## Films that contain oxygen: density of states near the Fermi level, maximum atomic spin moment and work function

For 9 films that contain oxygen, we calculated the density of states near the Fermi level, maximum atomic spin moment and work function with PBE, using VASP, and collect the results here. The structures had been relaxed beforehand with PBEsol.

| crystal | crystal structure | film | DOS within 0.2 eV of the Fermi level (states/eV per atom) | max. spin moment of an atom (μB) | work function (eV) |
|---|---|---|---|---|---|
| Cd3Fe2O5(001) | – | 12 Å, Fe at the surface | 0.824 | 3.639 | 4.03 |
| MgFe2O3(001) | I4/mmm | 19.3 Å | 0.479 | 3.567 | 3.30 |
| TaCrO4(010) | Cmmm | 13.1 Å | 0.106 | 2.815 | 5.19 |
| Cr2SO3(100) | – | 9 Å, S at the surface | 0.353 | 2.447 | 5.72 |
| Cr2SeO3(100) | – | 9 Å, Se at the surface | 0.412 | 2.430 | 5.33 |
| NbVO4(110) | I4_1md | 9.4 Å | 0.396 | 1.770 | 5.31 |
| V5S2O8(100) | – | 11 Å, S at the surface | 0.454 | 1.278 | 5.80 |
| VO2(001) | P4_2/mnm | 5.6 Å | 0.473 | 1.103 | 4.80 |
| NiCuO4(110) | Imma | 7.9 Å | 0.534 | 0.263 | 6.67 |

On the whole, entries whose work function is larger show a smaller maximum atomic spin moment. Despite a work function of 5.72 eV, larger than the 4.80 eV of VO2(001), Cr2SO3(100) has a maximum atomic spin moment of 2.447 μB, which is larger than the 1.103 μB of VO2(001). For the 3 crystals that contain vanadium, the mean maximum atomic spin moment is 1.384 μB, compared with 2.527 μB for all other entries. In this set, the maximum atomic spin moment is largest for Cd3Fe2O5(001) (3.639 μB) and smallest for NiCuO4(110) (0.263 μB).